### Band gap on the k-point mesh and maximum atomic spin moment across crystals of four elements

This entry collects band gap on the k-point mesh and maximum atomic spin moment of 19 crystals of four elements. We calculated everything with r2SCAN, using VASP. The structures used here were relaxed with PBE+U first. Zero stands for any gap under 0.1 eV.

| crystal | gap on the k-point mesh (eV) | max. spin moment of an atom (μB) |
|---|---|---|
| Sr3VGaO7 (I4mm) | 0.0 | 0.00 |
| Sr3LaCoO6 (R-3c) | 1.9 | 0.00 |
| La2VCdO6 (P2_1/c) | 0.7 | 0.97 |
| Sr2Ca2V3O10 (I4/mmm) | 0.0 | 1.03 |
| NaLi2VO3 (P4_2/mnm) | 0.0 | 1.70 |
| VNi2P2O9 (I4cm) | 1.8 | 1.72 |
| Ba2VO3F (P4/nmm) | 0.0 | 1.85 |
| Na2VZnF7 (Imma) | 1.0 | 1.86 |
| V2Cu2TeO6 (C2/m) | 0.0 | 1.93 |
| CaCr2As2O10 (Fddd) | 0.0 | 2.37 |
| LaCrSeO6 (P-31c) | 1.7 | 2.80 |
| CrFePbO5 (C2/m) | 0.4 | 3.62 |
| Li2VMn3O8 (Cmc2_1) | 0.4 | 3.70 |
| KLi3Fe4F12 (Pm) | 1.2 | 3.71 |
| SrMnZnF7 (C2) | 0.8 | 3.75 |
| V7FeAg4O16 (Pm) | 0.0 | 4.09 |
| Ba2YMn4O8 (Cmmm) | 0.0 | 4.23 |
| VMnCrO4 (C2/c) | 0.6 | 4.45 |
| LiMnPO4 (Pnma) | 3.6 | 4.58 |

On average, the maximum atomic spin moment is 4.14 μB for the 5 crystals that contain manganese and 1.98 μB for the others. Knowing the band gap on the k-point mesh here doesn't tell you much about the maximum atomic spin moment.